This table covers 6 crystals that contain lithium. Listed are minimum optical phonon frequency and volume per atom, calculated at the rigid-ion Morse level with LAMMPS. The mean atomic mass needs no calculation. It is fixed by the formula.

```
crystal,structure,min. optical phonon at Γ (cm⁻¹),mean atomic mass (u),volume per atom (Å³)
LiZr2AlO6,P4/mmm,-280,31,13.518
Sr2Li2Mg2O5,P-3m1,91,29,11.654
Li2GeO3,Cmc2_1,130,22,10.994
Li2ZrNiO4,C2/m,111,28,10.155
Li6ZnO4,P4_2/nmc,149,16,9.072
Li2O,antifluorite,487,10,8.236
```

Ordering by mean atomic mass gives the minimum optical phonon frequency order turned around. The highest minimum optical phonon frequency in the table belongs to Li2O at 487 cm⁻¹, the lowest to LiZr2AlO6 at -280 cm⁻¹.

Read negative frequencies in the table as imaginary modes. A structure with an imaginary mode is not stable in the form listed.